**On the lattice parameter a and Fermi velocity of crystals with the rock-salt structure**

Below are lattice parameter a and Fermi velocity of 11 crystals with the rock-salt structure, all computed with revPBE using Quantum ESPRESSO.

```
crystal  a (Å)  mean Fermi velocity (×10⁵ m/s)
HfN      4.559                          10.524
TaC      4.486                           9.453
LuS      5.393                           8.947
NbC      4.497                           7.961
ZrS      5.248                           7.791
LuTe     6.068                           7.608
HfB      4.860                           6.706
ZrC      4.721                           5.659
VC       4.169                           4.607
CoSi     4.679                           4.238
VN       4.132                           4.205
```

The largest lattice parameter a belongs to LuTe (6.068 Å), the smallest to VN (4.132 Å). Across these crystals, the lattice parameter a says little about the Fermi velocity.